## Calculated ionisation energy, mean nearest-neighbour distance and band gap for films that contain sodium

What follows is a table of 11 films that contain sodium with their ionisation energy, mean nearest-neighbour distance and band gap. None of the values is measured. All were calculated at the PBEsol level using GPAW 26.7.0.

| crystal | crystal structure | film | ionisation energy (eV) | mean nearest-neighbour distance (Å) | band gap (eV) |
|---|---|---|---|---|---|
| Na3AlGeSe(010) | Ima2 | 6.9 Å | 2.7 | 2.775 | 0.593 |
| NaS(11-20) | P6_3/mmc | 11.2 Å | 4.1 | 2.466 | 1.180 |
| NaAgBrCl(11-20) | R3m | 6.1 Å | 5.3 | 2.583 | 2.477 |
| K2Na3Cl5(001) | – | 14 Å, K at the surface | 5.6 | 2.802 | 4.751 |
| Na3Ag2Cl5(001) | – | 14 Å, Ag at the surface | 5.8 | 2.722 | 1.613 |
| Na3AsS4(001) | I-43m | 17.5 Å | 5.9 | 2.436 | 1.545 |
| NaBr(110) | rock salt | 4.2 Å | 6.2 | 2.789 | 3.957 |
| NaNO2(010) | Imm2 | 10.8 Å | 6.2 | 1.538 | 2.016 |
| NaF(110) | rock salt | 6.6 Å | 6.3 | 2.237 | 4.941 |
| NaCl(001) | – | 14 Å, Na at the surface | 6.7 | 2.782 | 5.020 |
| NaTlGeF6(110) | F-43m | 8.8 Å | 7.5 | 1.960 | 5.155 |

The band gap spans from 0.593 eV for Na3AlGeSe(010) up to 5.155 eV for NaTlGeF6(110). On the whole, crystals with a larger band gap also have a higher ionisation energy, though the pattern is not without exceptions.

The tendency does not always hold. For NaAgBrCl(11-20) the band gap is 2.477 eV, for Na3AsS4(001) it is 1.545 eV. The ionisation energy of NaAgBrCl(11-20) is 5.3 eV, which is lower than the 5.9 eV of Na3AsS4(001). K2Na3Cl5(001) and NaNO2(010) also fail to follow the pattern. The values 4.751 eV and 2.016 eV give K2Na3Cl5(001) the larger band gap, but K2Na3Cl5(001) reaches an ionisation energy of 5.6 eV, which is lower than the 6.2 eV of NaNO2(010).